This covers 8 crystals of two elements. For each one the table gives band gap, transverse speed of sound and longitudinal speed of sound, calculated with PBE+D3(BJ) in VASP.

| crystal | structure | band gap (eV) | transverse speed of sound (km/s) | longitudinal speed of sound (km/s) |
|---|---|---|---|---|
| SeS5 | P1 | 1.577 | 1.875 | 3.3 |
| SrH2 | fluorite | 0.808 | 2.906 | 4.9 |
| ZrSe2 | Pa-3 | 0.000 | 2.150 | 4.6 |
| TiS2 | Fd-3m | 0.000 | 3.178 | 5.5 |
| La3Pb | Cu3Au type | 0.000 | 1.723 | 3.1 |
| Sc2Te3 | R-3m | 0.165 | 2.019 | 3.4 |
| ZrTe2 | Pa-3 | 0.000 | 1.753 | 3.8 |
| SnS2 | Fd-3m | 1.094 | 2.532 | 4.3 |

In this set, band gap and longitudinal speed of sound look unrelated. The mean band gap is 0.890 eV for the 3 crystals that contain sulfur. For all others it is 0.195 eV.